**Calculated mean nearest-neighbour distance, density, formation energy and band gap of crystals that contain hydrogen**

Using LAK as implemented in VASP, we obtain the mean nearest-neighbour distance, density, formation energy and band gap of 14 crystals that contain hydrogen, shown in the table.

| crystal | mean nearest-neighbour distance (Å) | density (g/cm³) | formation energy (eV/atom) | band gap (eV) |
|---|---|---|---|---|
| YScH6O6 (P-6) | 1.1615 | 3.4 | -2.088 | 4.417 |
| YInH6O6 (P-6) | 1.1630 | 4.2 | -1.744 | 3.538 |
| KHF2 (I4/mcm) | 1.5320 | 2.5 | -2.476 | 7.797 |
| TiH2 (fluorite) | 1.9247 | 3.8 | -0.489 | 0.000 |
| TiH2 (I4/mmm) | 1.9247 | 3.8 | -0.493 | 0.000 |
| LiMgH2 (P4/mmm) | 2.0371 | 1.1 | -0.018 | 0.000 |
| K2ZnH4 (I4/mmm) | 2.1244 | 2.4 | -0.240 | 1.999 |
| K2MgH4 (I4/mmm) | 2.2240 | 1.6 | -0.375 | 4.152 |
| CsZnH3 (cubic perovskite) | 2.2575 | 4.6 | -0.034 | 0.000 |
| K2CdH4 (I4/mmm) | 2.2790 | 2.8 | -0.215 | 1.940 |
| CaHF (half-Heusler) | 2.3613 | 2.5 | -2.502 | 5.243 |
| CsCdH3 (cubic perovskite) | 2.3731 | 4.9 | -0.116 | 0.000 |
| CsCaH3 (cubic perovskite) | 2.4948 | 3.0 | -0.537 | 3.803 |
| CsSrH3 (cubic perovskite) | 2.6385 | 3.2 | -0.514 | 3.340 |

The data show a broad trend in which the formation energy is lower where the band gap is larger. Compared with TiH2 (I4/mmm), K2ZnH4 has a larger band gap (1.999 eV against 0.000 eV) but a higher formation energy (-0.240 eV/atom against -0.493 eV/atom), contrary to the trend.